# Mean nearest-neighbour distance and maximum zone-centre phonon frequency without LO shift of crystals of three elements

The table below lists the mean nearest-neighbour distance and maximum zone-centre phonon frequency without LO shift of 12 crystals of three elements, all calculated with rigid-ion Morse in LAMMPS.

```
crystal,mean nearest-neighbour distance (Å),"max. phonon at Γ, no LO shift (cm⁻¹)"
BaSrO2 (P4/mmm),2.670,422.71
BaSr3O4 (Pm-3m),2.623,443.41
MgMnO2 (R-3m),2.157,649.01
Mg3Zr2O7 (Cmc2_1),2.047,866.83
ZrTiO4 (Cmmm),1.977,910.24
MgGeO3 (I4/mcm),1.933,1011.02
ZrGeO4 (Pmma),1.927,1028.22
ZrGe3O8 (P2/m),1.889,968.53
AlCuO2 (R-3m),1.859,944.43
Zn2SiO4 (I4/mmm),1.827,884.22
Ge2SnO6 (C222),1.736,1036.77
TiSiO4 (I-4),1.639,1057.43
```

On the whole, the maximum zone-centre phonon frequency without LO shift goes down as the mean nearest-neighbour distance goes up: where the mean nearest-neighbour distance is larger, the maximum zone-centre phonon frequency without LO shift is mostly lower. The tendency does not hold for MgGeO3 and Zn2SiO4. Although MgGeO3 has a larger mean nearest-neighbour distance (1.933 Å against 1.827 Å), its maximum zone-centre phonon frequency without LO shift (1011.02 cm⁻¹) is higher than that of Zn2SiO4 (884.22 cm⁻¹).

The 4 crystals that contain germanium have a mean maximum zone-centre phonon frequency without LO shift of 1011.13 cm⁻¹, the others one of 772.28 cm⁻¹. TiSiO4 has the highest maximum zone-centre phonon frequency without LO shift in the table, at 1057.43 cm⁻¹. The lowest maximum zone-centre phonon frequency without LO shift belongs to BaSrO2, at 422.71 cm⁻¹.